We look at 10 crystals of space group I-4m2. The table gives their minimum direct gaps. The values were calculated in FLEUR MaX-R8.1 with PW91. The structures used here come from an earlier relaxation with PBEsol. The mean atomic mass was worked out from the formula. It is not a result of the calculations.

| crystal | minimum direct gap (eV) | mean atomic mass (u) |
|---|---|---|
| ScAl2N3 | 2.50 | 23 |
| Al2GaN3 | 3.23 | 28 |
| Ga2InN3 | 0.71 | 49 |
| AlIn2P3 | 1.32 | 58 |
| AlGa2As3 | 0.84 | 65 |
| Ga3SbP2 | 0.49 | 65 |
| AlIn2As3 | 0.29 | 80 |
| AlGa2Sb3 | 0.34 | 89 |
| AlIn2Sb3 | 0.19 | 104 |
| Cd2HgTe3 | 0.18 | 135 |

Of all the crystals, Al2GaN3 has the largest minimum direct gap. It is 3.23 eV. At the other end stands Cd2HgTe3, with 0.18 eV. As a rule, the minimum direct gap is smaller in the crystals whose mean atomic mass is higher. The rule is not strict. Compare Al2GaN3 and ScAl2N3. The mean atomic mass is higher for Al2GaN3, 28 u against 23 u. Still, the minimum direct gap of Al2GaN3 is larger, 3.23 eV against 2.50 eV. On average, the minimum direct gap is 2.15 eV for the crystals that contain nitrogen, of which there are 3. It is 0.52 eV for the rest. Consider AlIn2P3 1.32 eV, AlIn2As3 0.29 eV, AlIn2Sb3 0.19 eV. Only one element is replaced, by the next one down the group. The minimum direct gap goes down every time.